Calculations with PBEsol in Quantum ESPRESSO gave the electron affinity, band gap and ionisation energy of the 8 films with (11-20) faces listed here. The geometries had been relaxed with a different method, PBE, prior to these calculations.

| crystal | crystal structure | film | electron affinity (eV) | band gap (eV) | ionisation energy (eV) |
|---|---|---|---|---|---|
| BN(11-20) | wurtzite | 3.8 Å | 4.1 | 2.116 | 6.260 |
| CdZnS2(11-20) | P3m1 | 8.0 Å | 4.1 | 2.022 | 6.159 |
| GaAlN2(11-20) | P3m1 | 9.5 Å | 3.7 | 2.211 | 5.877 |
| AlAs(11-20) | wurtzite | 6.1 Å | 4.5 | 0.971 | 5.476 |
| CuAgCl2(11-20) | P3m1 | 3.9 Å | 3.8 | 1.407 | 5.217 |
| Al2Ga2InAs5(11-20) | R3m | 8.2 Å | 4.1 | 1.079 | 5.132 |
| AlBN2(11-20) | P3m1 | 7.1 Å | 2.9 | 2.102 | 5.017 |
| Y2O3(11-20) | P-3m1 | 3.7 Å | 1.8 | 2.836 | 4.665 |

Of all entries, the electron affinity of AlAs(11-20) was largest (4.5 eV), and that of Y2O3(11-20) was smallest (1.8 eV). Band gap and electron affinity tended to move in opposite directions: where the band gap was larger, the electron affinity was mostly smaller. One exception was BN(11-20): its band gap was larger than that of CuAgCl2(11-20) (2.116 eV against 1.407 eV), yet its electron affinity was larger (4.1 eV against 3.8 eV). A similar band gap did not mean a similar electron affinity: BN(11-20) and AlBN2(11-20) had 2.116 eV and 2.102 eV, yet 4.1 eV and 2.9 eV.